Below are the mean nearest-neighbour distance and surface energy of 14 films that contain boron. All values come from PET-OMat-S calculations run in UPET.

<table>
<tr><th>crystal</th><th>crystal structure</th><th>film</th><th>mean nearest-neighbour distance (Å)</th><th>surface energy (J/m²)</th></tr>
<tr><td>YB12(001)</td><td>Fm-3m</td><td>3.7 Å</td><td>1.74</td><td>3.155</td></tr>
<tr><td>FeB(001)</td><td>Cmcm</td><td>4.4 Å</td><td>1.94</td><td>3.089</td></tr>
<tr><td>FeCoB2(100)</td><td>Pmn2_1</td><td>7.5 Å</td><td>1.94</td><td>2.972</td></tr>
<tr><td>AlFe2B2(100)</td><td>Cmmm</td><td>5.8 Å</td><td>1.99</td><td>2.804</td></tr>
<tr><td>EuB6(110)</td><td>Pm-3m</td><td>8.8 Å</td><td>1.87</td><td>2.645</td></tr>
<tr><td>Ta2B(001)</td><td>Pbcn</td><td>5.6 Å</td><td>2.26</td><td>2.519</td></tr>
<tr><td>YCo2B2(101)</td><td>I4/mmm</td><td>10.0 Å</td><td>2.13</td><td>2.389</td></tr>
<tr><td>Ni2B(101)</td><td>I4/mcm</td><td>8.1 Å</td><td>2.04</td><td>2.273</td></tr>
<tr><td>BP(10-10)</td><td>wurtzite</td><td>8.3 Å</td><td>1.91</td><td>1.563</td></tr>
<tr><td>YB6(111)</td><td>Pm-3m</td><td>7.0 Å</td><td>1.79</td><td>1.433</td></tr>
<tr><td>BaIr2B2(101)</td><td>I4/mmm</td><td>11.1 Å</td><td>2.26</td><td>1.279</td></tr>
<tr><td>Sc2BC2(110)</td><td>I4/mmm</td><td>9.4 Å</td><td>1.78</td><td>1.125</td></tr>
<tr><td>B5SbAs4(11-20)</td><td>R3m</td><td>3.4 Å</td><td>2.00</td><td>0.977</td></tr>
<tr><td>GaBN2(11-20)</td><td>P3m1</td><td>4.3 Å</td><td>1.59</td><td>0.927</td></tr>
</table>

We see no clear link between the surface energy and the mean nearest-neighbour distance for these crystals. The 3 crystals that contain iron have a mean surface energy of 2.955 J/m², compared with 1.844 J/m² for the others.